Change in volume per atom and distance to the site's neighbours of point defects in crystals that contain titanium

Here we look at 14 point defects in crystals that contain titanium. The table shows their change in volume per atom and distance to the site's neighbours. We calculated these values with PBEsol, using VASP 6.6.1.

```
crystal	crystal structure	defect	change in volume (%)	mean distance to neighbours (Å)
TiNbAlC	P-3m1	12.5% V	-1.18	2.051
Ti3Al	P6_3/mmc	Fe-doped, cell of 24 atoms	-1.10	2.789
TiPN3	Amm2	Fe-doped, cell of 30 atoms	-0.74	1.941
TiSb2	I4/mcm	Mo-doped, cell of 24 atoms	-0.41	2.870
Ti2TaCo3	Cm	25% Nb	-0.06	2.703
TiMoN2	P-6	W-doped, cell of 36 atoms	0.05	2.101
TiSi	Cmmm	6.25% Ge, +1.2% biaxial strain in the (100) plane	0.30	2.764
Ti2TaNbRu4	R-3m	Zr-doped, cell of 32 atoms	0.56	2.719
Zr3Ti5Si8	Pm	10% Ag	0.87	2.718
TiVCN	R3m	25% O	0.91	2.189
Ti3Au	Pm-3n	In-doped, cell of 32 atoms	0.96	2.874
Zr2TiGeO8	Cm	6.25% N	1.68	2.112
TiSi2	Cmcm	5% Sb	2.62	2.846
TiH2	fluorite	Pb-doped, cell of 24 atoms	8.85	2.462
```

Next, compare the distance to the site's neighbours with the change in volume per atom. In this table, the two show no clear relation.